## Computed density, lattice parameter a and formation energy of crystals of space group R3m that contain carbon

For 8 crystals of space group R3m that contain carbon, the density, lattice parameter a and formation energy were calculated with r2SCAN+rVV10 in VASP and collected in the table below.

| crystal | density (g/cm³) | a (Å) | formation energy (eV/atom) |
|---|---|---|---|
| ZrSiC2 | 4.242 | 3.266 | 0.303 |
| Si5Ge3Sn2C4 | 4.620 | 3.196 | 0.386 |
| In2CS | 5.480 | 3.804 | 0.082 |
| Si4Ge4Pb3C3 | 6.594 | 3.341 | 0.498 |
| VBiC2 | 6.850 | 3.356 | 0.842 |
| NbBiC2 | 7.014 | 3.484 | 0.714 |
| TaSiC2 | 7.622 | 3.165 | 0.342 |
| TaBiC2 | 8.959 | 3.467 | 0.617 |

- The lattice parameter a was largest for In2CS and smallest for TaSiC2, with values of 3.804 Å and 3.165 Å.
- The lattice parameter a and the formation energy showed no clear relation in this table.
- The series VBiC2 3.356 Å, NbBiC2 3.484 Å, TaBiC2 3.467 Å differed in only one element, taken from successive rows of one group, yet its lattice parameter a followed no single direction.
- Although Si4Ge4Pb3C3 and VBiC2 were close in lattice parameter a, at 3.341 Å and 3.356 Å, their formation energies of 0.498 eV/atom and 0.842 eV/atom were clearly apart.